**Computed effective hole mass, effective electron mass and mean nearest-neighbour distance for crystals that contain aluminium**

The table below lists the calculated effective hole mass, effective electron mass and mean nearest-neighbour distance of 9 crystals that contain aluminium. All values were obtained with WC in Quantum ESPRESSO.

```
crystal            hole mass (mₑ)  electron mass (mₑ)  mean nearest-neighbour distance (Å)
AlInO3 (R-3)                 2.14                0.27                                 1.94
ScAlO3 (R-3c)                0.91                2.01                                 1.91
Al2PN (Pmc2_1)               0.44                0.24                                 2.03
InAlN2 (P3m1)                0.39                0.14                                 1.95
Al3InP4 (P-43m)              0.35                0.47                                 2.39
AlP (zinc blende)            0.34                0.31                                 2.37
AlInP2 (P-4m2)               0.24                0.33                                 2.42
AlIn3P4 (P-43m)              0.21                0.10                                 2.44
InAlSb2 (P3m1)               0.08                0.04                                 2.71
```

The mean nearest-neighbour distance ranges from 1.91 Å for ScAlO3 up to 2.71 Å for InAlSb2. There is a broad tendency for the mean nearest-neighbour distance to be smaller in crystals whose effective hole mass is larger. Compare AlInO3 with ScAlO3. The effective hole mass is larger for AlInO3 (2.14 mₑ against 0.91 mₑ), but the mean nearest-neighbour distance of AlInO3 is larger (1.94 Å against 1.91 Å).